Calculated values of substitution energy and distance to the site's neighbours are given below for 10 point defects in crystals that contain silicon. All were obtained with MACE-MPA-0 in MACE.

| crystal | crystal structure | defect | substitution energy (eV) | mean distance to neighbours (Å) |
|---|---|---|---|---|
| Y2Si2O7 | P2_1/m | S-doped, cell of 44 atoms | 3.8 | 2.07 |
| Si2SnC3 | Cm | Al-doped, cell of 24 atoms | 0.1 | 2.04 |
| Si3Sn3N8 | P-6 | S-doped, cell of 28 atoms | 1.9 | 2.13 |
| Ni4Pt4Si5Ge3 | Pm | Co-doped, cell of 32 atoms | -0.1 | 2.57 |
| SiGe3Sn2 | P3m1 | In-doped, cell of 36 atoms | 0.1 | 2.78 |
| Ca2Si | Pnma | Na-doped, cell of 24 atoms | 0.9 | 3.05 |
| SiS2 | I-42d | Bi-doped, cell of 48 atoms | 2.3 | 2.64 |
| Ge2SiN4 | R3m | In-doped, cell of 28 atoms | 3.9 | 2.18 |
| TiMoSi | Ima2 | Al-doped, cell of 24 atoms | 1.2 | 2.60 |
| Si3Ge11 | R3m | P-doped, cell of 42 atoms | 0.0 | 2.43 |

A clear connection between the substitution energy and the distance to the site's neighbours is not apparent in these data.